This table holds 8 crystals of three elements. Its columns give the net spin moment per atom outside the frozen 4f shells, volume per atom and formation energy. All values came from PBE calculations in VASP.

```
crystal     structure  net moment per atom, without frozen 4f (μB)  volume per atom (Å³)  formation energy (eV/atom)
Tb5AlCo2       I4/mcm                                          0.0                 23.71                       -0.02
NdNi9Si2     I4_1/amd                                          0.0                 12.42                       -0.47
Pr2NiB10         Pbam                                          0.0                 10.30                       -0.52
Ho3Fe2Si3        Cmcm                                          0.0                 18.03                       -0.68
DyCoPt       P6_3/mmc                                          0.1                 18.91                       -0.65
Tm4Mn12Ge       Im-3m                                          0.2                 16.40                        0.15
Tm4Mn3Al16     P4/mmm                                          0.2                 17.91                       -0.32
HoMn16Co12      I-43m                                          0.8                 11.45                        0.10
```

Of all the crystals, Tb5AlCo2 reached the largest volume per atom: 23.71 Å³. Pr2NiB10 had the smallest volume per atom: 10.30 Å³. In these crystals, the volume per atom did not follow the net spin moment per atom outside the frozen 4f shells in any clear way.